The values of formation energy, volume per atom and density below were calculated, not measured. They cover 18 crystals of three elements and were obtained with PBEsol in Quantum ESPRESSO.

```json
[
  {"crystal": "SiPbAs2 (P3m1)", "formation energy (eV/atom)": 0.26, "volume per atom (Å³)": 26.77, "density (g/cm³)": 5.97},
  {"crystal": "InAu4Sb (R3)", "formation energy (eV/atom)": -0.04, "volume per atom (Å³)": 19.66, "density (g/cm³)": 14.42},
  {"crystal": "Ga4SbAs3 (P3m1)", "formation energy (eV/atom)": -0.23, "volume per atom (Å³)": 24.11, "density (g/cm³)": 5.38},
  {"crystal": "NbAl2Ni (I-4m2)", "formation energy (eV/atom)": -0.26, "volume per atom (Å³)": 14.39, "density (g/cm³)": 5.93},
  {"crystal": "CsW2P2 (I4/mmm)", "formation energy (eV/atom)": -0.27, "volume per atom (Å³)": 22.28, "density (g/cm³)": 8.38},
  {"crystal": "ZrVRe (Imma)", "formation energy (eV/atom)": -0.36, "volume per atom (Å³)": 16.50, "density (g/cm³)": 11.02},
  {"crystal": "CoIrSi4 (R-3m)", "formation energy (eV/atom)": -0.54, "volume per atom (Å³)": 13.82, "density (g/cm³)": 7.28},
  {"crystal": "HfTi3Si4 (Pmc2_1)", "formation energy (eV/atom)": -0.85, "volume per atom (Å³)": 15.10, "density (g/cm³)": 5.97},
  {"crystal": "Nb2CrN3 (P-6m2)", "formation energy (eV/atom)": -1.05, "volume per atom (Å³)": 9.79, "density (g/cm³)": 7.91},
  {"crystal": "LaAlSe3 (R-3c)", "formation energy (eV/atom)": -1.32, "volume per atom (Å³)": 23.28, "density (g/cm³)": 5.75},
  {"crystal": "K3NbO8 (I-42m)", "formation energy (eV/atom)": -1.47, "volume per atom (Å³)": 14.82, "density (g/cm³)": 3.16},
  {"crystal": "Mn3Cd2O8 (C2/m)", "formation energy (eV/atom)": -1.61, "volume per atom (Å³)": 11.15, "density (g/cm³)": 5.93},
  {"crystal": "TiNF (half-Heusler)", "formation energy (eV/atom)": -1.94, "volume per atom (Å³)": 9.63, "density (g/cm³)": 4.65},
  {"crystal": "V2Cd2O7 (C2/m)", "formation energy (eV/atom)": -1.99, "volume per atom (Å³)": 14.01, "density (g/cm³)": 4.73},
  {"crystal": "TiSnO4 (P6_3mc)", "formation energy (eV/atom)": -2.17, "volume per atom (Å³)": 26.53, "density (g/cm³)": 2.40},
  {"crystal": "BaSO4 (F-43m)", "formation energy (eV/atom)": -2.21, "volume per atom (Å³)": 15.87, "density (g/cm³)": 4.07},
  {"crystal": "Sr4ZrO6 (R-3c)", "formation energy (eV/atom)": -3.03, "volume per atom (Å³)": 15.42, "density (g/cm³)": 5.26},
  {"crystal": "LiMgF3 (cubic perovskite)", "formation energy (eV/atom)": -3.13, "volume per atom (Å³)": 11.56, "density (g/cm³)": 2.54}
]
```

Where the density is higher, the formation energy is usually higher too. One exception involves Nb2CrN3 and Ga4SbAs3. Of the two, Nb2CrN3 has the higher density, 7.91 g/cm³ to 5.38 g/cm³. Its formation energy, at -1.05 eV/atom, is lower than the -0.23 eV/atom of Ga4SbAs3. ZrVRe likewise runs against the tendency when compared with SiPbAs2. The density of ZrVRe is 11.02 g/cm³, which is higher than the 5.97 g/cm³ of SiPbAs2. Its formation energy, however, is -0.36 eV/atom and thus lower than 0.26 eV/atom. Averaged over the 6 crystals that contain oxygen, the formation energy is -2.08 eV/atom. The remaining crystals give -0.81 eV/atom.